### The surface energy and mean nearest-neighbour distance of films with (11-20) faces that contain copper

The following table gathers the surface energy and mean nearest-neighbour distance of 17 films with (11-20) faces that contain copper. All values come from calculations with PET-OMat-S, carried out in UPET 0.3.1.

```
crystal           crystal structure    film  surface energy (J/m²)  mean nearest-neighbour distance (Å)
Al2GaCu2(11-20)                P3m1   4.1 Å                   0.93                                2.511
Al3CuAg(11-20)                 P3m1   4.2 Å                   0.82                                2.573
CoCuSi4(11-20)                 R-3m   7.8 Å                   1.11                                2.323
ScCuTe2(11-20)                 P3m1   4.2 Å                   0.28                                2.634
SrGaCu2(11-20)                 R-3m   8.5 Å                   0.87                                2.617
Al2CoCu3(11-20)                R-3m   3.9 Å                   1.05                                2.409
InNiCu(11-20)                  P3m1   6.5 Å                   1.04                                2.557
CuGeAsSe(11-20)                 R3m   3.9 Å                   0.39                                2.368
LaCuO2(11-20)                  R-3m   5.8 Å                   0.75                                1.931
Al2Cu(11-20)              CdI2 type   5.7 Å                   1.09                                2.493
ScInCu(11-20)              P6_3/mmc   6.7 Å                   1.28                                2.734
Co2Ni3Cu2(11-20)                R3m   3.7 Å                   2.23                                2.368
NiCuSb2(11-20)                P-3m1   8.1 Å                   0.83                                2.546
InCu2Sb(11-20)                P-6m2  10.5 Å                   0.77                                2.606
CoCu(11-20)                 WC type   7.5 Å                   1.96                                2.385
ZnCuSeS(11-20)                 P3m1   5.7 Å                   0.42                                2.277
Ni2Cu5(11-20)                  R-3m   6.3 Å                   1.94                                2.440
```

Comparing the surface energy with the mean nearest-neighbour distance, we find no clear pattern connecting the two for these crystals. Splitting the table into the 4 crystals that contain cobalt and those that do not, we find mean values of the surface energy of 1.59 J/m² and 0.88 J/m² respectively. Of the crystals in the table, Co2Ni3Cu2(11-20) has the highest surface energy, 2.23 J/m², and ScCuTe2(11-20) the lowest, 0.28 J/m².